**Computed maximum gap near the Fermi level, distance to the site's neighbours and change in volume per atom for a set of point defects in crystals that contain carbon**

This table gives maximum gap near the Fermi level, distance to the site's neighbours and change in volume per atom for 11 point defects in crystals that contain carbon. The values are not measured. They were calculated with PBEsol, using the unnamed code.

| crystal | crystal structure | defect | max. gap near the Fermi level (eV) | mean distance to neighbours (Å) | change in volume (%) |
|---|---|---|---|---|---|
| CO2 | P3_121 | Al-doped, cell of 54 atoms | 6.12 | 1.700 | 4.7 |
| Si2CO6 | C2 | B-doped, cell of 54 atoms | 6.04 | 1.452 | 1.2 |
| K2CO3 | C2/c | 12.5% B | 3.83 | 1.367 | 0.6 |
| CN | Pnnm | B-doped, cell of 32 atoms | 3.29 | 1.539 | 1.3 |
| MgCN2 | R-3m | Se-doped, cell of 64 atoms | 2.97 | 1.725 | 3.1 |
| C | P6_3/mmc | N-doped, cell of 72 atoms | 2.89 | 1.570 | −0.1 |
| AgCSN | C2/c | Te-doped, cell of 32 atoms | 2.11 | 2.027 | 3.3 |
| CdCN2 | R-3m | 12.5% Ga | 1.63 | 2.142 | −2.7 |
| HfSi7C8 | Pm | 6.25% N | 1.50 | 1.942 | −0.5 |
| Si4SnC5 | Cm | Sb-doped, cell of 50 atoms | 0.95 | 2.102 | −0.1 |
| SiC | P6_3mc | Se-doped, cell of 48 atoms | 0.45 | 2.040 | 1.3 |

When the crystals are compared by distance to the site's neighbours, those with a larger distance to the site's neighbours mostly have a smaller maximum gap near the Fermi level. Compare Al-doped CO2 and K2CO3 with 12.5% B. Al-doped CO2 has the larger distance to the site's neighbours, 1.700 Å against 1.367 Å. Its maximum gap near the Fermi level, however, is larger: 6.12 eV against 3.83 eV. The largest distance to the site's neighbours in the table belongs to CdCN2 with 12.5% Ga (2.142 Å), and the smallest to K2CO3 with 12.5% B (1.367 Å).